All values in the table were calculated with PET-MAD-S 1.6 in UPET and give the defect formation energy and maximum shift of a host atom of 9 point defects in crystals that contain aluminium.

```
crystal     crystal structure                                                               defect  defect formation energy (eV)  max. shift of a host atom (Å)
AlIn4As4P                  Cm                    Al-on-In antisite (site 2 of 4), cell of 30 atoms                         −0.44                          0.147
Al5GaAs3P3               P3m1                     As-on-P antisite (site 3 of 3), cell of 48 atoms                          0.24                          0.058
ZrAl3                  I4/mmm                                     H interstitial, cell of 33 atoms                          0.29                          0.082
Al4SbPN2                   Pm                           Al vacancy (site 1 of 4), cell of 31 atoms                          0.85                          0.339
AlInSbAs                  R3m                                  In-on-As antisite, cell of 28 atoms                          0.97                          0.392
LiAl2Pt               Heusler                                  Al-on-Li antisite, cell of 32 atoms                          1.68                          0.053
TiAlPt2                P4/mmm  Ti vacancy, −1% biaxial strain in the (001) plane, cell of 47 atoms                          1.99                          0.180
AlGaPN                   Pmm2                                    Al interstitial, cell of 33 atoms                          2.45                          0.716
Zr6AlSn                  Pm-3                                         Sn vacancy, cell of 31 atoms                          4.01                          0.012
```

The maximum shift of a host atom is largest for the Al interstitial in AlGaPN (0.716 Å) and smallest for the Sn vacancy in Zr6AlSn (0.012 Å). In this set, the maximum shift of a host atom does not follow the defect formation energy in any clear way.

Only neutral defects are treated, and atoms are exchanged with the pure elements.